This table holds 16 point defects in crystals that contain oxygen. Its columns give the outward shift of the neighbours, gap between filled and empty levels, maximum shift of a host atom and defect formation energy. All values came from PBEsol calculations in VASP 6.6.1.

| crystal | crystal structure | defect | mean outward shift of neighbours (Å) | gap between filled and empty levels (eV) | max. shift of a host atom (Å) | defect formation energy (eV) |
|---|---|---|---|---|---|---|
| La4Y2O9 | C2/m | O vacancy (site 5 of 5), cell of 29 atoms | 0.01 | 0.64 | 0.1 | 6.0 |
| Co3O4 | Fd-3m | O vacancy, cell of 27 atoms | -0.08 | 0.00 | 0.1 | 3.6 |
| ScInCu2O4 | R-3m | Cu-on-In antisite, cell of 32 atoms | -0.08 | 0.09 | 0.1 | 2.9 |
| ZrHf2TiO8 | Cmmm | O vacancy (next to 2 Hf and 1 Ti), cell of 23 atoms | -0.05 | 0.21 | 0.2 | 6.7 |
| Na6BrClO2 | Fm-3m | Na vacancy, cell of 39 atoms | 0.11 | 0.00 | 0.2 | 2.8 |
| BeO | wurtzite | Be vacancy, cell of 35 atoms | 0.17 | 0.00 | 0.2 | 8.8 |
| Hf2SiGeO8 | I-4m2 | O vacancy (next to 1 Si), cell of 35 atoms | -0.22 | 2.59 | 0.2 | 5.8 |
| K2SnO3 | Pnma | K vacancy, cell of 23 atoms | 0.14 | 0.00 | 0.3 | 3.9 |
| Na2Zn2O3 | P2_1/c | O vacancy (3-fold site), cell of 27 atoms | -0.29 | 1.61 | 0.4 | 3.7 |
| ScGa2InO6 | P3m1 | O vacancy (next to 4 Ga), cell of 29 atoms | 0.01 | 0.42 | 0.4 | 4.7 |
| LaYH2O4 | Pm | O vacancy (site 1 of 4), cell of 31 atoms | 0.07 | 0.80 | 0.4 | 6.7 |
| Cd2MoSiO7 | Cm | O vacancy (site 5 of 5), cell of 32 atoms | -0.06 | 1.09 | 0.4 | 4.2 |
| MgIn4CdO8 | F-43m | O vacancy (next to 1 Cd and 3 In), cell of 27 atoms | -0.12 | 0.52 | 0.4 | 3.6 |
| InGaZnO4 | R3m | Ga vacancy, cell of 27 atoms | 0.17 | 0.00 | 0.4 | 8.6 |
| Zn5CdO6 | R3 | O vacancy (site 2 of 4), cell of 23 atoms | -0.19 | 0.84 | 0.5 | 3.3 |
| SiGe2SnO8 | Immm | O vacancy (next to 2 Ge and 1 Sn), cell of 35 atoms | -0.18 | 1.93 | 0.7 | 3.8 |

A larger outward shift of the neighbours generally went with a smaller gap between filled and empty levels. This was a tendency, not a strict rule. An exception appeared with the O vacancy in LaYH2O4. Its outward shift of the neighbours of 0.07 Å exceeded the -0.08 Å of the O vacancy in Co3O4. Its gap between filled and empty levels of 0.80 eV was nonetheless larger than that of the O vacancy in Co3O4, which was 0.00 eV. The same happened with the O vacancy in La4Y2O9 and the Cu-on-In antisite in ScInCu2O4. The O vacancy in La4Y2O9 had a larger outward shift of the neighbours (0.01 Å for the O vacancy in La4Y2O9, -0.08 Å for the Cu-on-In antisite in ScInCu2O4). But its gap between filled and empty levels was larger, at 0.64 eV compared with 0.09 eV. The mean outward shift of the neighbours was -0.15 Å for the 3 crystals that contain silicon. It was -0.01 Å for all other crystals.

The defects carried no charge. Their energies assumed atoms were exchanged with the pure elements.